Young's modulus and volume per atom of crystals of space group I4/mcm

The table lists the Young's modulus and volume per atom of 10 crystals of space group I4/mcm. All values were calculated with PET-OMAD-S in UPET.

```json
[
  {"crystal": "NaPdPSe4", "Young's modulus (GPa)": 26.08, "volume per atom (Å³)": 25.7},
  {"crystal": "Ti2Ir", "Young's modulus (GPa)": 47.21, "volume per atom (Å³)": 16.4},
  {"crystal": "Sr5Ge3H", "Young's modulus (GPa)": 51.28, "volume per atom (Å³)": 27.8},
  {"crystal": "Sc2Fe", "Young's modulus (GPa)": 59.97, "volume per atom (Å³)": 17.8},
  {"crystal": "Sc2Ir", "Young's modulus (GPa)": 93.27, "volume per atom (Å³)": 19.5},
  {"crystal": "Hf2Ge", "Young's modulus (GPa)": 181.52, "volume per atom (Å³)": 18.8},
  {"crystal": "Hf2Si", "Young's modulus (GPa)": 192.48, "volume per atom (Å³)": 18.2},
  {"crystal": "HfV4Si3", "Young's modulus (GPa)": 245.60, "volume per atom (Å³)": 13.8},
  {"crystal": "Ta2Be", "Young's modulus (GPa)": 249.10, "volume per atom (Å³)": 14.5},
  {"crystal": "Ni2B", "Young's modulus (GPa)": 273.31, "volume per atom (Å³)": 8.5}
]
```

A higher Young's modulus tended to go with a smaller volume per atom in this table. Not every pair followed it. Sc2Ir had a higher Young's modulus than Ti2Ir (93.27 GPa against 47.21 GPa), but a volume per atom of 19.5 Å³, which was larger than the 16.4 Å³ of Ti2Ir. Hf2Ge compared with Sc2Fe is an exception too. Although the Young's modulus of Hf2Ge is higher (181.52 GPa against 59.97 GPa), its volume per atom is larger: 18.8 Å³ against 17.8 Å³. The highest Young's modulus in the table belonged to Ni2B (273.31 GPa), the lowest to NaPdPSe4 (26.08 GPa).